Calculated values for crystals of space group C222, Debye temperature, longitudinal speed of sound, bulk modulus and minimum direct gap

For 6 crystals of space group C222 we calculated the Debye temperature, longitudinal speed of sound, bulk modulus and minimum direct gap with PBEsol, using the unnamed plane-wave code. The results are collected in the table below.

```
crystal     elastic Debye temperature (K)  longitudinal speed of sound (km/s)  bulk modulus (GPa)  minimum direct gap (eV)
Al5InP6                             465.9                                 7.0               83.40                     1.53
Zr3HfO8                             369.7                                 6.5              185.08                     4.04
AlGa2In3P6                          357.1                                 5.5               75.36                     1.15
Al5InAs6                            347.0                                 5.4               69.33                     1.41
Hf2TiO6                             177.3                                 4.6               74.77                     4.43
Sn9Pb3O16                           190.1                                 3.2               50.46                     0.40
```

Of the crystals listed, Zr3HfO8 has the highest bulk modulus (185.08 GPa) and Sn9Pb3O16 has the lowest bulk modulus (50.46 GPa). Sorting by bulk modulus and by longitudinal speed of sound gives broadly similar orders, since crystals with a higher bulk modulus tend to have a higher longitudinal speed of sound. Zr3HfO8 and Al5InP6 go against this tendency. The bulk modulus of Zr3HfO8 (185.08 GPa) is higher than that of Al5InP6 (83.40 GPa), yet its longitudinal speed of sound (6.5 km/s) is lower than the longitudinal speed of sound of Al5InP6 (7.0 km/s).